The values in the following table, the density of states near the Fermi level, net spin moment per atom and work function of 7 films that contain arsenic, were obtained from LDA calculations in SIESTA. The geometries were taken from an earlier relaxation with PBE, a method different from the one used here.

<table>
<tr><th>crystal</th><th>crystal structure</th><th>film</th><th>DOS within 0.2 eV of the Fermi level (states/eV per atom)</th><th>net moment per atom (μB)</th><th>work function (eV)</th></tr>
<tr><td>Fe2As(100)</td><td>P4/nmm</td><td>7.3 Å</td><td>1.12</td><td>1.5</td><td>4.69</td></tr>
<tr><td>BaCo2As2(101)</td><td>I4/mmm</td><td>3.8 Å</td><td>1.02</td><td>0.3</td><td>4.28</td></tr>
<tr><td>SrFe2As2(101)</td><td>I4/mmm</td><td>7.5 Å</td><td>0.91</td><td>0.6</td><td>4.00</td></tr>
<tr><td>MnCoAs2(100)</td><td>Pmn2_1</td><td>3.4 Å</td><td>0.86</td><td>0.5</td><td>5.04</td></tr>
<tr><td>Mn2AlAs(100)</td><td>P2_1</td><td>14.1 Å</td><td>0.79</td><td>1.0</td><td>4.31</td></tr>
<tr><td>CoAs(001)</td><td>Pnma</td><td>11.7 Å</td><td>0.53</td><td>0.0</td><td>4.95</td></tr>
<tr><td>MnNiAs(110)</td><td>half-Heusler</td><td>6.0 Å</td><td>0.50</td><td>1.3</td><td>4.55</td></tr>
</table>

The net spin moment per atom ranges from 0.0 μB for CoAs(001) up to 1.5 μB for Fe2As(100). The density of states near the Fermi level does not follow the net spin moment per atom in any clear way here. Among the crystals, 3 contain cobalt. Their net spin moment per atom averages 0.3 μB, while that of the others averages 1.1 μB.